The following table holds 10 crystals of two elements. For each of them the Debye temperature and elastic constant C11 were calculated with PET-OMAD-S, and the program used was UPET 0.3.1.

\begin{tabular}{lrrr}
\hline
crystal & structure & elastic Debye temperature (K) & C11 (GPa) \\
\hline
K2O & antifluorite & 271 & 63.1 \\
SrSi2 & P4\_132 & 348 & 83.9 \\
CuS2 & Pa-3 & 344 & 117.0 \\
AlCo & CsCl type & 625 & 287.0 \\
LuHg & CsCl type & 170 & 100.6 \\
NbP & WC type & 518 & 239.8 \\
K2S & antifluorite & 247 & 35.7 \\
MgSe & rock salt & 382 & 124.7 \\
MoSn2 & P6\_222 & 334 & 225.7 \\
V3Si & Pm-3n & 543 & 315.1 \\
\hline
\end{tabular}

In most of the table, the Debye temperature grows with the elastic constant C11, so that a higher elastic constant C11 tends to come with a higher Debye temperature. LuHg and K2O go against this. Although LuHg has the higher elastic constant C11 of the two (100.6 GPa and 63.1 GPa), its Debye temperature of 170 K is lower than the 271 K of K2O. The elastic constant C11 ranges from 35.7 GPa for K2S up to 315.1 GPa for V3Si.